### Computed density of states near the Fermi level and work function of films with (11-20) faces that contain carbon

Listed are 8 films with (11-20) faces that contain carbon with their density of states near the Fermi level and work function, all calculated with LDA as implemented in VASP. The crystal structures were relaxed beforehand with r2SCAN.

| crystal | crystal structure | film | DOS within 0.2 eV of the Fermi level (states/eV per atom) | work function (eV) |
|---|---|---|---|---|
| Si4C(11-20) | R3m | 7.0 Å | 0.17 | 5.07 |
| Si3Ge2C(11-20) | P3m1 | 7.3 Å | 0.19 | 4.90 |
| LiMoC2(11-20) | R-3m | 6.1 Å | 0.26 | 4.85 |
| TaSi2C3(11-20) | P3m1 | 8.5 Å | 0.36 | 4.59 |
| MoSiC2(11-20) | P3m1 | 9.3 Å | 0.38 | 4.83 |
| TiMoC2(11-20) | R-3m | 4.5 Å | 0.44 | 4.53 |
| NbVC(11-20) | P3m1 | 4.5 Å | 0.91 | 3.81 |
| Y2C(11-20) | R-3m | 7.1 Å | 0.93 | 2.95 |

A larger work function generally goes with a lower density of states near the Fermi level across these crystals. Compare MoSiC2(11-20) with TaSi2C3(11-20): the work function is 4.83 eV against 4.59 eV, while the density of states near the Fermi level is 0.38 states/eV per atom against 0.36 states/eV per atom, so the density of states near the Fermi level of MoSiC2(11-20) is higher despite its larger work function. The mean work function is 4.85 eV for the 4 crystals that contain silicon and 4.04 eV for all others.